### Calculation of shear modulus, elastic constant C44, maximum zone-centre phonon frequency without LO shift and band gap for crystals of space group P3m1

Calculations were carried out with Quantum ESPRESSO at the PBEsol level for 13 crystals of space group P3m1. The shear modulus, elastic constant C44, maximum zone-centre phonon frequency without LO shift and band gap obtained are listed below.

| crystal | shear modulus (GPa) | C44 (GPa) | max. phonon at Γ, no LO shift (cm⁻¹) | band gap (eV) |
|---|---|---|---|---|
| CsRbTiF6 | 10.7 | 9 | 580 | 5.0 |
| Mg3Te2S | 13.0 | 10 | 354 | 1.6 |
| Hg4Se3S | 14.0 | 12 | 245 | 0.0 |
| ZnCd3Te4 | 15.1 | 13 | 182 | 0.6 |
| MgZn5Se6 | 24.8 | 20 | 323 | 1.3 |
| AlGaBiP | 25.5 | 22 | 363 | 0.0 |
| Zn3Te2S | 25.7 | 22 | 302 | 0.4 |
| InBSbP | 47.5 | 34 | 658 | 0.2 |
| ZrGeC2 | 53.9 | 36 | 668 | 1.1 |
| Si3Ge | 58.6 | 46 | 491 | 0.3 |
| GaBSbP | 65.5 | 48 | 669 | 0.6 |
| AlBP2 | 72.0 | 55 | 695 | 0.3 |
| NbMoN | 97.9 | 94 | 497 | 0.0 |

Where the shear modulus is higher, the elastic constant C44 is mostly higher too. For the 3 entries that contain sulfur, the shear modulus averages 17.6 GPa. The remaining entries average 47.1 GPa.